Computed effective electron mass, refractive index and birefringence of crystals of space group R-3m that contain oxygen

The table lists 14 crystals of space group R-3m that contain oxygen with their effective electron mass, refractive index and birefringence, calculated with PBEsol in VASP 6.6.1.

<table>
<tr><th>crystal</th><th>electron mass (mₑ)</th><th>long-wavelength refractive index</th><th>birefringence, extraordinary less ordinary index</th></tr>
<tr><td>RbLaO2</td><td>0.68</td><td>1.959</td><td>-0.164</td></tr>
<tr><td>BaCdC2O6</td><td>0.64</td><td>1.755</td><td>-0.220</td></tr>
<tr><td>CsNaI2O8</td><td>0.60</td><td>1.671</td><td>-0.024</td></tr>
<tr><td>KNaI2O8</td><td>0.59</td><td>1.665</td><td>-0.066</td></tr>
<tr><td>RbNaI2O8</td><td>0.59</td><td>1.667</td><td>-0.054</td></tr>
<tr><td>RbYO2</td><td>0.58</td><td>1.940</td><td>-0.104</td></tr>
<tr><td>Cs2CdS2O6</td><td>0.57</td><td>1.787</td><td>-0.112</td></tr>
<tr><td>LuAgO2</td><td>0.50</td><td>2.319</td><td>-0.092</td></tr>
<tr><td>Mg6ZnO7</td><td>0.42</td><td>1.843</td><td>-0.013</td></tr>
<tr><td>Ba3Ta2O8</td><td>0.42</td><td>1.944</td><td>0.035</td></tr>
<tr><td>ScZn2Al3O8</td><td>0.35</td><td>1.947</td><td>0.076</td></tr>
<tr><td>Mg3ZnO4</td><td>0.33</td><td>1.891</td><td>-0.018</td></tr>
<tr><td>Zn2Al3GaO8</td><td>0.32</td><td>1.905</td><td>0.030</td></tr>
<tr><td>Mg3ZnGe2O8</td><td>0.29</td><td>1.919</td><td>-0.041</td></tr>
</table>

The effective electron mass and the birefringence tend to move in opposite directions: a larger effective electron mass usually means a lower birefringence. Ba3Ta2O8 and Mg3ZnGe2O8 go against this tendency: Ba3Ta2O8 has the larger effective electron mass (0.42 mₑ against 0.29 mₑ), yet its birefringence, 0.035, is higher than that of Mg3ZnGe2O8, -0.041. A mean effective electron mass of 0.34 mₑ holds for the 5 crystals that contain zinc, against 0.57 mₑ for the rest. The effective electron mass ranges from 0.29 mₑ for Mg3ZnGe2O8 to 0.68 mₑ for RbLaO2.